The density of states near the Fermi level and volume per atom shown here for 9 crystals of space group R3m are calculated values. The unnamed code was used, with LDA as the method.

| crystal | DOS within 0.2 eV of the Fermi level (states/eV per atom) | volume per atom (Å³) |
|---|---|---|
| ZrHf2Ti2N5 | 0.34 | 10.426 |
| Hf2Si3Sn2C3 | 0.32 | 15.712 |
| InB3Sb4 | 0.30 | 20.820 |
| Zr2Si3Sn2C3 | 0.29 | 15.889 |
| Si3Ge3Sn2C2 | 0.20 | 18.524 |
| Si3Ge2Sn2C3 | 0.17 | 15.681 |
| GaInSbAs | 0.11 | 27.698 |
| In4As3N | 0.10 | 24.027 |
| Si2GeSn | 0.07 | 23.427 |

Volume per atom and density of states near the Fermi level tend to run in opposite directions: where the volume per atom is larger, the density of states near the Fermi level is mostly lower. InB3Sb4 and Si3Ge2Sn2C3 go against this. Although the volume per atom of InB3Sb4 (20.820 Å³) is larger than that of Si3Ge2Sn2C3 (15.681 Å³), a higher density of states near the Fermi level is obtained for InB3Sb4: 0.30 states/eV per atom against 0.17 states/eV per atom.